The table gives density and volume per atom of 10 crystals that contain molybdenum. These are calculated values, obtained with PBE in VASP. The mean atomic mass is not a calculated result. It follows from the formula.

<table>
<tr><th>crystal</th><th>structure</th><th>mean atomic mass (u)</th><th>density (g/cm³)</th><th>volume per atom (Å³)</th></tr>
<tr><td>MoH3</td><td>P-1</td><td>24.74</td><td>4.65</td><td>8.8</td></tr>
<tr><td>MoC2</td><td>P6/mmm</td><td>39.99</td><td>5.79</td><td>11.5</td></tr>
<tr><td>GaMo</td><td>P-43m</td><td>82.84</td><td>7.53</td><td>18.3</td></tr>
<tr><td>MoSe3</td><td>Fm-3m</td><td>83.22</td><td>7.91</td><td>17.5</td></tr>
<tr><td>Cu5Mo</td><td>P-6m2</td><td>68.95</td><td>8.88</td><td>12.9</td></tr>
<tr><td>Cu2Mo</td><td>R-3m</td><td>74.35</td><td>9.46</td><td>13.1</td></tr>
<tr><td>Mo3Se</td><td>Pm-3n</td><td>91.71</td><td>9.72</td><td>15.7</td></tr>
<tr><td>Ta6Mo</td><td>Im-3m</td><td>168.81</td><td>11.06</td><td>25.4</td></tr>
<tr><td>Ru3Mo2</td><td>R-3m</td><td>99.02</td><td>11.07</td><td>14.8</td></tr>
<tr><td>Ru2Mo</td><td>P-3m1</td><td>99.36</td><td>11.36</td><td>14.5</td></tr>
</table>

- In most cases, a larger volume per atom goes with a higher mean atomic mass.
- GaMo and Ru2Mo go against this. GaMo has the larger volume per atom (18.3 Å³ against 14.5 Å³), yet its mean atomic mass is lower: 82.84 u against 99.36 u.
- The volume per atom ranges from 8.8 Å³ for MoH3 to 25.4 Å³ for Ta6Mo.